Calculated density, formation energy and mean nearest-neighbour distance of crystals that contain silver

For 12 crystals that contain silver, the table reports the density, formation energy and mean nearest-neighbour distance. All entries come from PBE calculations that we run in VASP.

```
crystal      structure  density (g/cm³)  formation energy (eV/atom)  mean nearest-neighbour distance (Å)
MgAg2Pb       P6_3/mmc            7.983                      0.1065                                 2.86
Rb2KCr2AgO8      P-3m1            3.697                     -1.8003                                 1.97
Cs2InAgBr6       Fm-3m            4.561                     -1.2452                                 3.00
Cs5AgS3          P-62m            3.731                     -0.8147                                 3.09
KTlAg6Se4           Cm            6.739                     -0.2992                                 2.77
NiAgP             Pnma            7.739                     -0.1354                                 2.43
Al8Cu2AgPt        C222            5.564                     -0.2546                                 2.60
AgAu           WC type           14.135                     -0.0365                                 2.94
Zr4ZnAg           Cmmm            7.072                     -0.1298                                 2.99
AgAs2             Pa-3            6.730                      0.1944                                 2.52
TaNbAg2O6           Cm            7.583                     -1.9260                                 2.08
NbAg7            Im-3m            9.772                      0.3638                                 2.86
```

The largest mean nearest-neighbour distance belongs to Cs5AgS3 (3.09 Å) and the smallest mean nearest-neighbour distance to Rb2KCr2AgO8 (1.97 Å). The entries do not reveal a consistent dependence of the mean nearest-neighbour distance on the formation energy.